# Data brief: density of states near the Fermi level and formation energy of crystals of space group P6_3/mmc

The density of states near the Fermi level and formation energy of 14 crystals of space group P6_3/mmc were computed at the PBE level with CP2K 2026.2. The table below gives the results.

| crystal | DOS within 0.2 eV of the Fermi level (states/eV per atom) | formation energy (eV/atom) |
|---|---|---|
| Zr3C2 | 0.22 | −0.781 |
| NiSb | 0.75 | 0.140 |
| Ti2Ga | 1.20 | −0.413 |
| NiRuGe | 0.89 | −0.050 |
| CrN | 0.72 | −0.504 |
| VCoP2 | 0.60 | −0.650 |
| Zr2CS | 0.20 | −1.457 |
| Rh3Ru | 1.41 | 0.036 |
| WMoN2 | 0.36 | −0.354 |
| Nb2RuC | 0.64 | −0.350 |
| Pt2B | 0.58 | −0.179 |
| LaTiGe3 | 0.25 | −0.683 |
| YP | 0.04 | −1.468 |
| Zr3Pt | 1.12 | −0.416 |

The formation energy was highest for NiSb, with 0.140 eV/atom, and lowest for YP, with −1.468 eV/atom. The formation energy mostly rose with the density of states near the Fermi level across the table. An exception appeared between Zr3Pt and Pt2B. The density of states near the Fermi level was 1.12 states/eV per atom for Zr3Pt and 0.58 states/eV per atom for Pt2B, but the formation energy was −0.416 eV/atom and −0.179 eV/atom, so the formation energy of Zr3Pt was lower. The mean formation energy was −0.121 eV/atom for the 3 crystals that contain ruthenium and −0.615 eV/atom for all other entries.